The following 8 crystals of space group Ama2 that contain selenium were calculated with PBEsol in VASP, and the table reports their lattice parameter b and lattice parameter a. Of the quantities listed, the mean atomic mass is the one determined by the formula and not by the calculations.

| crystal | b (Å) | mean atomic mass (u) | a (Å) |
|---|---|---|---|
| Ag2HgGeTe3Se | 8.7563 | 118.84 | 8.8706 |
| CdAg2SnTe2Se2 | 8.7972 | 107.50 | 8.6961 |
| CuAgHgSnSe4 | 8.2314 | 100.83 | 8.2530 |
| CdAg2SiSe4 | 8.3914 | 84.01 | 8.4057 |
| GaAgSe2 | 8.3194 | 83.88 | 8.2990 |
| Al2CdTe2Se2 | 8.5814 | 82.79 | 8.2523 |
| ZrZnCu2Se4 | 8.8286 | 74.95 | 7.8924 |
| MgZnSnSe4 | 8.1469 | 74.90 | 8.1168 |

The lattice parameter a is largest for Ag2HgGeTe3Se and smallest for ZrZnCu2Se4, with values of 8.8706 Å and 7.8924 Å respectively. In general, the lattice parameter a rises with the mean atomic mass, though not in every case. A case that does not fit is the comparison of CuAgHgSnSe4 (mean atomic mass 100.83 u, lattice parameter an 8.2530 Å) with CdAg2SiSe4 (mean atomic mass 84.01 u, lattice parameter an 8.4057 Å), where the higher mean atomic mass is accompanied by a smaller lattice parameter a. The 5 crystals that contain silver have a mean lattice parameter a of 8.5049 Å, compared with 8.0872 Å for the others.